Calculated mean nearest-neighbour distance, density and formation energy of crystals of space group P-3m1

Calculated mean nearest-neighbour distance, density and formation energy for 17 crystals of space group P-3m1. Method: LDA. Code: Quantum ESPRESSO.

| crystal | mean nearest-neighbour distance (Å) | density (g/cm³) | formation energy (eV/atom) |
|---|---|---|---|
| NbAl | 2.793 | 6.0 | −0.0070 |
| InCu2Au | 2.627 | 12.0 | 0.1359 |
| MoTeSe | 2.576 | 7.7 | −0.4566 |
| AlCo2Pb2 | 2.510 | 10.2 | 0.1018 |
| Al3Pd2 | 2.509 | 6.3 | −0.8200 |
| HfMoP2 | 2.483 | 9.1 | −0.9548 |
| BeAl2Rh3 | 2.470 | 8.6 | −0.9702 |
| NbBrN | 2.302 | 6.2 | −0.7897 |
| TaCrWC | 2.251 | 14.2 | 0.0637 |
| Hf2TaC3 | 2.247 | 13.8 | −0.9454 |
| YSc5N6 | 2.239 | 4.8 | −2.2849 |
| HfMoN2 | 2.191 | 12.0 | −1.2780 |
| Sc5GaN6 | 2.188 | 5.0 | −2.0170 |
| NbMoN2 | 2.165 | 9.0 | −1.1452 |
| CrWMo2N4 | 2.099 | 10.9 | −0.7922 |
| Sr3ZrTi2O9 | 2.097 | 5.4 | −3.5904 |
| VCrMo2N4 | 2.068 | 8.2 | −1.0329 |

Crystals with a higher formation energy mostly have a larger mean nearest-neighbour distance too. Not without exceptions. TaCrWC is an exception with respect to Al3Pd2. Its formation energy is higher (0.0637 eV/atom against −0.8200 eV/atom), but its mean nearest-neighbour distance is smaller (2.251 Å against 2.509 Å). The mean nearest-neighbour distance of NbAl is the largest here, 2.793 Å. That of VCrMo2N4 is the smallest, 2.068 Å.

With LDA, volumes are usually a little too small. Densities are a little too high as a result.